Band gap and Young's modulus of crystals of space group I-4

We ran PBEsol in the unnamed code on 11 crystals of space group I-4. What came out is the band gap and Young's modulus you see in the table.

| crystal | band gap (eV) | Young's modulus (GPa) |
|---|---|---|
| Cd4HgTe5 | 0.347 | 38.08 |
| MgZnGe2As4 | 0.312 | 79.17 |
| Si4GeC5 | 1.357 | 420.14 |
| BeAg2SnS4 | 0.846 | 58.64 |
| NaCdAgSiS4 | 1.442 | 41.14 |
| Li2GaInS4 | 2.529 | 48.89 |
| MgCdSi2P4 | 1.327 | 94.36 |
| ZnCdSi2As4 | 0.833 | 96.05 |
| LiAgB2Se4 | 1.787 | 72.93 |
| ZnAu2GeTe4 | 0.000 | 50.15 |
| Al5AsP4 | 1.415 | 113.24 |

Sort by the band gap and look at the Young's modulus. It jumps around. No clear relation. The Young's modulus runs from 38.08 GPa for Cd4HgTe5 up to 420.14 GPa for Si4GeC5. Mean Young's modulus: 183.15 GPa for the 3 crystals that contain germanium, 70.42 GPa for the others.

A caveat. Not all of these crystals may be makeable. This kind of calculation does not say. Some are known only on paper.